We calculated the Fermi velocity and density of states near the Fermi level of 17 crystals of two elements with AM05, using Elk, and collected the results in the table below. The geometries come from an earlier relaxation with PBEsol. The mean atomic mass column is derived from the formula alone and is not part of the computed results.

```
crystal   structure  mean Fermi velocity (×10⁵ m/s)  mean atomic mass (u)  DOS within 0.2 eV of the Fermi level (states/eV per atom)
TiAu2        I4/mmm                            1.64                   147                                                      0.704
FeNi3    Cu3Au type                            2.95                    58                                                      0.741
CoCu           R-3m                            3.41                    61                                                      1.000
Fe3Au    Cu3Au type                            3.60                    91                                                      0.971
HfW          P4/mmm                            4.83                   181                                                      0.998
MoP         WC type                            6.29                    63                                                      0.385
AlNi           R-3m                            6.35                    43                                                      0.396
MoN         WC type                            6.39                    55                                                      0.533
YAu2         I4/mmm                            6.63                   161                                                      0.355
LaSe      rock salt                            6.63                   109                                                      0.614
LaS       rock salt                            6.99                    85                                                      0.564
Be3Al         P-6m2                            8.16                    14                                                      0.320
Cu3Au    Cu3Au type                            8.48                    97                                                      0.293
AlSb      rock salt                            8.87                    74                                                      0.558
LiZn          Fd-3m                           10.18                    36                                                      0.303
Ag3Sn    Cu3Au type                           11.33                   111                                                      0.316
Cd3Pd    Cu3Au type                           12.17                   111                                                      0.305
```

On the whole, the density of states near the Fermi level goes down as the Fermi velocity goes up: where the Fermi velocity is higher, the density of states near the Fermi level is mostly lower. For LaS against MoP it works the other way: the higher Fermi velocity belongs to LaS (6.99 ×10⁵ m/s against 6.29 ×10⁵ m/s), but the density of states near the Fermi level of LaS is higher (0.564 states/eV per atom against 0.385 states/eV per atom). Of all the crystals listed, Cd3Pd has the highest Fermi velocity at 12.17 ×10⁵ m/s, while TiAu2 has the lowest at 1.64 ×10⁵ m/s.